Listed: change in volume per atom and distance to the site's neighbours of 10 point defects in crystals that contain arsenic. All values were calculated with r2SCAN+D3(BJ)-ATM in the unnamed plane-wave code.

| crystal | crystal structure | defect | change in volume (%) | mean distance to neighbours (Å) |
|---|---|---|---|---|
| TaAs | I4_1md | W-doped, cell of 36 atoms | -0.48 | 2.58 |
| Ga6AsP5 | Cm | Sn-doped, cell of 36 atoms | 1.23 | 2.56 |
| CuAsS | Pnma | Cl-doped, cell of 24 atoms | 1.76 | 2.53 |
| As2S3 | P2_1/c | 2.78% Br | -0.28 | 2.79 |
| Al2GaInAsP3 | Cm | Cd-doped, cell of 48 atoms | 0.78 | 2.54 |
| In6AsP5 | C222 | Zn-doped, cell of 24 atoms | -2.17 | 2.41 |
| Al4GaInAs2P4 | C2 | Ge-doped, cell of 36 atoms | 0.24 | 2.47 |
| Al2InAsP2 | P3m1 | Si-doped, cell of 54 atoms | 0.00 | 2.45 |
| Ta4As3P | C2 | 16.7% Ge | 0.45 | 2.62 |
| Al5GaAs2P4 | P3m1 | 5% Zn | -0.14 | 2.41 |

The distance to the site's neighbours is of no clear help in judging the change in volume per atom for these crystals. The change in volume per atom ranges from -2.17 % for Zn-doped In6AsP5 to 1.76 % for Cl-doped CuAsS.